10 crystals of three elements listed. Their Debye temperature, minimum optical phonon frequency, density and maximum zone-centre phonon frequency without LO shift were calculated with PBE+D3, run in CP2K.

| crystal | structure | elastic Debye temperature (K) | min. optical phonon at Γ (cm⁻¹) | density (g/cm³) | max. phonon at Γ, no LO shift (cm⁻¹) |
|---|---|---|---|---|---|
| Hg3SeS2 | C2 | 142.96 | 30 | 8.30 | 322.67 |
| GeSn2Sb | Cm | 195.16 | 30 | 6.79 | 150.76 |
| GaGeSn2 | Cm | 196.94 | 53 | 6.68 | 188.03 |
| Lu2BiAs | R-3m | 230.08 | 78 | 10.13 | 165.40 |
| InAlSb2 | R3m | 232.14 | 39 | 4.89 | 307.67 |
| LiSbSe2 | R-3m | 267.60 | 50 | 5.15 | 253.38 |
| LiAgH2 | R-3m | 291.80 | 172 | 4.72 | 1673.36 |
| Ca4SbAs | I4mm | 314.03 | 79 | 3.39 | 237.15 |
| LiSbS2 | R-3m | 338.74 | 47 | 3.94 | 294.23 |
| SiSnC2 | R3m | 589.51 | 125 | 5.10 | 869.82 |

SiSnC2 has the highest Debye temperature in the table, 589.51 K. Hg3SeS2 has the lowest, 142.96 K. As Debye temperature goes up, density mostly goes down. A few rows do not fit. Lu2BiAs and GeSn2Sb go against this. Debye temperature: 230.08 K for Lu2BiAs, 195.16 K for GeSn2Sb. Density: 10.13 g/cm³ for Lu2BiAs, 6.79 g/cm³ for GeSn2Sb. So Lu2BiAs has the higher Debye temperature but the higher density. Debye temperature is almost equal for Lu2BiAs and InAlSb2, at 230.08 K and 232.14 K. But density is 10.13 g/cm³ for Lu2BiAs and 4.89 g/cm³ for InAlSb2.